Crystals of space group I-4m2: elastic constant C33, Debye temperature and band gap

For 12 crystals of space group I-4m2, I calculated elastic constant C33, Debye temperature and band gap with PBEsol in VASP 6.6.1, and the table collects them. Unlike the other columns, the mean atomic mass follows from the formula alone.

```
crystal      C33 (GPa)  mean atomic mass (u)  elastic Debye temperature (K)  band gap (eV)
ZrHfGe2O8       449.34                  45.2                         543.18          4.228
LaNbSiGeO8      442.49                  38.4                         463.24          2.422
ZrSiO4          323.13                  30.6                         561.64          3.361
AlB2Sb3         146.50                  69.0                         368.16          0.182
In2BAsP2        139.30                  62.9                         307.73          0.000
CaZn2O3         117.88                  36.5                         329.20          1.419
Ga2CuSbS2        91.46                  64.8                         293.70          0.000
Ga3In2SbAs4      86.76                  86.0                         260.95          0.000
Ga2InSb2P        83.80                  88.1                         250.91          0.000
MgZn2Te3         62.86                  89.6                         206.42          1.449
Mg2Cd3Se5        59.48                  78.1                         198.35          1.195
Mg2HgSe2S        55.58                  73.2                         204.06          1.025
```

- In general, a higher elastic constant C33 comes with a higher Debye temperature in this table.
- Against the tendency, ZrHfGe2O8 and ZrSiO4 stand the other way round in Debye temperature: ZrHfGe2O8 has the higher elastic constant C33 (449.34 GPa vs. 323.13 GPa), but a Debye temperature of 543.18 K, which is lower than 561.64 K.
- For Mg2HgSe2S the elastic constant C33 is 55.58 GPa, the lowest in the set, whereas ZrHfGe2O8 reaches 449.34 GPa, the highest.

With PBEsol, calculated band gaps usually come out below the measured ones.